## Elastic constant C12, elastic constant C13 and mean nearest-neighbour distance for crystals of space group P-6m2 that contain copper

The table below lists the elastic constant C12, elastic constant C13 and mean nearest-neighbour distance of 15 crystals of space group P-6m2 that contain copper, calculated with PET-OMat-S in UPET.

| crystal | C12 (GPa) | C13 (GPa) | mean nearest-neighbour distance (Å) |
|---|---|---|---|
| Rb4CuPBr3 | 11 | 4.6 | 3.1362 |
| Na2LiCuTe2 | 28 | 12.6 | 2.8567 |
| InCuSn2 | 50 | 47.2 | 2.7688 |
| InCu2Ag3 | 73 | 64.5 | 2.7634 |
| CoCuAg2 | 108 | 77.6 | 2.7484 |
| In3Ni6CuAg2 | 82 | 84.4 | 2.5603 |
| Co3Cu | 139 | 91.9 | 2.4584 |
| MgZrCu2O4 | 130 | 92.1 | 2.0692 |
| InCo3NiCu3 | 126 | 93.2 | 2.5169 |
| MgHfCu2O4 | 132 | 95.8 | 2.0596 |
| CoNi4Cu5 | 145 | 96.3 | 2.4962 |
| CoCu6Pt | 133 | 100.0 | 2.5595 |
| Ni2CuMo | 185 | 122.9 | 2.5448 |
| Ni2CuRu | 145 | 130.3 | 2.5332 |
| CuRu3 | 143 | 143.2 | 2.6245 |

Crystals with a higher elastic constant C12 mostly have a smaller mean nearest-neighbour distance. One case against the tendency: Ni2CuMo, with a higher elastic constant C12 than MgHfCu2O4 (185 GPa against 132 GPa), has a mean nearest-neighbour distance of 2.5448 Å, which is larger than the 2.0596 Å of MgHfCu2O4. CuRu3 and InCo3NiCu3 also depart from the tendency. The elastic constant C12 of CuRu3 is higher (143 GPa versus 126 GPa), but its mean nearest-neighbour distance of 2.6245 Å is larger than the 2.5169 Å of InCo3NiCu3. A close match in elastic constant C12 does not mean a close match in mean nearest-neighbour distance: MgHfCu2O4 and CoCu6Pt have 132 GPa and 133 GPa, but 2.0596 Å and 2.5595 Å.